We start with 11 crystals that contain zinc. Their band gaps were calculated with LAK in VASP 6.6.1, and the table shows the results. Keep in mind that a different method, r2SCAN, was used to relax the crystal structures before these calculations were done. The mean atomic mass, by contrast, is not a result of the calculations. It can be found from the formula.

<table>
<tr><th>crystal</th><th>band gap (eV)</th><th>mean atomic mass (u)</th></tr>
<tr><td>ZnS (P6_3mc)</td><td>3.24</td><td>48.7</td></tr>
<tr><td>Mg2ZnO3 (P6_3mc)</td><td>2.82</td><td>27.0</td></tr>
<tr><td>La2Zn6GeSn2 (Amm2)</td><td>0.00</td><td>89.1</td></tr>
<tr><td>ZnSnN2 (P2_1/c)</td><td>0.76</td><td>53.0</td></tr>
<tr><td>Zn3Ag5 (Amm2)</td><td>0.00</td><td>91.9</td></tr>
<tr><td>MgZnTe2 (R3m)</td><td>2.22</td><td>86.2</td></tr>
<tr><td>Mg2ZnCd2HgTe6 (C2)</td><td>1.49</td><td>108.8</td></tr>
<tr><td>Sc2Zn4FeGe2 (I4/mmm)</td><td>0.00</td><td>61.4</td></tr>
<tr><td>LuTaZnPt (P4mm)</td><td>0.00</td><td>154.1</td></tr>
<tr><td>ZnMoN2 (P6_3/mmc)</td><td>0.60</td><td>47.3</td></tr>
<tr><td>ZnAl2SiN4 (Pm)</td><td>3.37</td><td>25.4</td></tr>
</table>

The 3 crystals that contain magnesium have a mean band gap of 2.18 eV, while the rest average 1.00 eV. If you sort the table by band gap, you will find that a larger band gap generally means a lower mean atomic mass. Not every pair follows this pattern. Compare Mg2ZnCd2HgTe6 and Sc2Zn4FeGe2: Mg2ZnCd2HgTe6 has the larger band gap, 1.49 eV to 0.00 eV, and still its mean atomic mass, 108.8 u, is higher than the 61.4 u of Sc2Zn4FeGe2. Another exception is found with MgZnTe2 and ZnMoN2. MgZnTe2 has the larger band gap of the two (2.22 eV against 0.60 eV), yet its mean atomic mass is higher than that of ZnMoN2 (86.2 u against 47.3 u).